# Crystals that contain selenium: calculated formation energy, volume per atom, density and density of states near the Fermi level

The table below lists 7 crystals that contain selenium together with their formation energy, volume per atom, density and density of states near the Fermi level, all of which were calculated with rev-vdW-DF2 in Quantum ESPRESSO 7.5.

```
crystal	formation energy (eV/atom)	volume per atom (Å³)	density (g/cm³)	DOS within 0.2 eV of the Fermi level (states/eV per atom)
TiSn2Se3S3 (P3m1)	-0.6747	23.3	4.90	0.1
Ge2BiSbSe5 (R3m)	-0.2707	26.3	6.12	0.1
Sn3Te2Se4 (P-3m1)	-0.2510	28.1	6.10	0.3
GeSe2 (CdI2 type)	-0.1174	23.0	5.54	0.3
PtMoTe2Se2 (P-6m2)	-0.2673	23.0	8.46	0.4
TaMo2Te4Se2 (P3m1)	-0.4389	25.1	7.66	0.5
GeTeSe (P3m1)	-0.0248	24.6	6.29	0.6
```

On the whole, the density of states near the Fermi level and the density rise together: where the density of states near the Fermi level is higher, the density is mostly higher too, with some exceptions. Compare GeSe2 with Ge2BiSbSe5: GeSe2 has the higher density of states near the Fermi level, 0.3 states/eV per atom against 0.1 states/eV per atom, while its density of 5.54 g/cm³ is lower than the 6.12 g/cm³ of Ge2BiSbSe5. Grouping the table in two, the 4 crystals that contain tellurium reach a mean density of 7.13 g/cm³, and the other crystals one of 5.52 g/cm³.